With VASP, the effective hole mass, band gap and refractive index were computed at the AM05 level for 9 crystals of four elements, which are collected in the following table. Relaxed structures from r2SCAN served as input for the calculations reported here. The mean atomic mass is not a calculated result but follows directly from the chemical formula.

| crystal | structure | hole mass (mₑ) | band gap (eV) | mean atomic mass (u) | long-wavelength refractive index |
|---|---|---|---|---|---|
| AlCdNO | Pmc2_1 | 1.042 | 0.806 | 42.3 | 2.281 |
| CaAlNO | Pmc2_1 | 1.198 | 1.889 | 24.3 | 2.061 |
| KNa2SbS4 | I-42m | 1.133 | 2.101 | 41.9 | 2.085 |
| Si2Ge3SnN8 | Pm | 1.408 | 2.324 | 36.1 | 2.214 |
| TaNbBi2O8 | P2 | 0.861 | 2.341 | 68.3 | 2.569 |
| KLiNb2O6 | R3m | 1.635 | 2.545 | 32.8 | 2.272 |
| TiGeN2O | Cc | 1.859 | 2.570 | 32.9 | 2.209 |
| La2YAl3O9 | P-3m1 | 0.838 | 3.193 | 39.4 | 2.186 |
| TiSi2GeO8 | C2 | 2.551 | 4.418 | 25.4 | 1.635 |

- Of all entries, TaNbBi2O8 has the highest refractive index, at 2.569, and TiSi2GeO8 the lowest, at 1.635.
- Crystals with a higher mean atomic mass tend to have a higher refractive index as well.
- An exception to this tendency is KNa2SbS4: its mean atomic mass is higher than that of KLiNb2O6 (41.9 u against 32.8 u), yet its refractive index is lower (2.085 against 2.272).
- A mean refractive index of 2.019 is obtained for the 3 crystals that contain germanium, compared with 2.242 for the others.

Band gaps calculated with AM05 are usually smaller than measured ones. Whether each of these crystals can actually be made is not established by such calculations, and some are known only on paper.